## Calculated transverse speed of sound, longitudinal speed of sound, Young's modulus and Poisson's ratio of crystals of three elements

Listed below are 8 crystals of three elements with their transverse speed of sound, longitudinal speed of sound, Young's modulus and Poisson's ratio. The values were calculated in MACE at the MACE-MPA-0 level.

```
crystal	structure	transverse speed of sound (km/s)	longitudinal speed of sound (km/s)	Young's modulus (GPa)	Poisson's ratio
TlAgTe	P-6m2	1.1	2.3	24.0	0.3592
Ga5P4N	R3m	3.0	5.6	101.1	0.2946
ZnSnO3	Pca2_1	3.2	6.0	173.6	0.3043
HfGeO4	I-4m2	3.0	6.0	167.3	0.3340
VCrNi8	P4/m	3.3	6.2	241.7	0.3028
Ti7VC4	R3m	3.6	6.9	158.9	0.3043
HfTa3C4	Pm-3m	4.1	6.9	565.8	0.2338
Al2InN3	P3m1	4.3	7.8	224.3	0.2887
```

Where the transverse speed of sound was higher, the Young's modulus was usually higher too. Ti7VC4 and ZnSnO3 went against this. With a transverse speed of sound of 3.6 km/s, Ti7VC4 exceeded ZnSnO3, at 3.2 km/s, yet the Young's modulus of Ti7VC4 was 158.9 GPa and thus lower than the 173.6 GPa of ZnSnO3. The calculated Young's modulus was highest for HfTa3C4 (565.8 GPa) and lowest for TlAgTe (24.0 GPa).